For 8 crystals that contain zirconium, we calculated the formation energy, volume per atom and minimum optical phonon frequency with PET-OMAD-S, using UPET. The results are collected in the table below.

```
crystal     structure  formation energy (eV/atom)  volume per atom (Å³)  min. optical phonon at Γ (cm⁻¹)
ZrTiGe2          Cmmm                       -0.59                 17.09                           -55.02
ZrSi4C5           R3m                       -0.11                 11.44                            45.24
ZrWSi3Ge         Amm2                       -0.36                 15.03                           129.71
ZrHf2NbN4        Cmmm                       -1.76                 11.25                            61.73
ZrTi7Si8         Amm2                       -0.61                 14.75                           -47.02
Zr2TaVSi4        Pmmm                       -0.43                 15.76                           -88.99
ZrNbN2          P-6m2                       -1.64                 11.04                           160.26
Zr2Nb2RuN5        R3m                       -1.18                 10.74                            92.35
```

A larger volume per atom is mostly accompanied by a lower minimum optical phonon frequency in this set, though not in every case. Compared with ZrSi4C5, ZrWSi3Ge has a larger volume per atom (15.03 Å³ versus 11.44 Å³) but a minimum optical phonon frequency that is higher (129.71 cm⁻¹ versus 45.24 cm⁻¹), contrary to the general tendency. Taking only the 3 crystals that contain niobium, the mean minimum optical phonon frequency comes to 104.78 cm⁻¹. Over all other entries it is -3.22 cm⁻¹. In the phonon table, a negative frequency denotes an imaginary mode, which indicates that the structure is not stable in this form.